## Computed density of states near the Fermi level and maximum atomic spin moment of crystals of space group F-43m

For 9 crystals of space group F-43m, we calculated density of states near the Fermi level and maximum atomic spin moment with r2SCAN+SOC as implemented in VASP, and the results are collected below. The structures used here had already been relaxed with r2SCAN. The formula alone gives the mean atomic mass, so that column does not depend on the calculations.

| crystal | mean atomic mass (u) | DOS within 0.2 eV of the Fermi level (states/eV per atom) | max. spin moment of an atom (μB) |
|---|---|---|---|
| MnCoPtGe | 95.40 | 0.20 | 3.871 |
| MnCoIrGe | 94.68 | 0.25 | 3.524 |
| MnCoRhGe | 72.35 | 0.27 | 3.592 |
| Fe2PtSi | 83.71 | 0.37 | 3.028 |
| MnCoAuGe | 95.87 | 0.38 | 3.997 |
| Fe2PtSn | 106.37 | 0.42 | 3.101 |
| Fe2CoSi | 49.68 | 0.52 | 2.782 |
| LiYbRhSb | 101.17 | 0.59 | 0.010 |
| Fe2CoGe | 60.81 | 0.66 | 2.814 |

The largest maximum atomic spin moment in the table belongs to MnCoAuGe (3.997 μB), the smallest to LiYbRhSb (0.010 μB). There is a clear tendency in the table for a larger maximum atomic spin moment to come with a lower density of states near the Fermi level. Look at MnCoAuGe and MnCoIrGe to see that the rule is not strict: MnCoAuGe has a larger maximum atomic spin moment (3.997 μB against 3.524 μB), but a higher density of states near the Fermi level (0.38 states/eV per atom against 0.25 states/eV per atom). If we split the table, the 4 crystals that contain manganese average 3.746 μB in maximum atomic spin moment, the remaining ones 2.347 μB.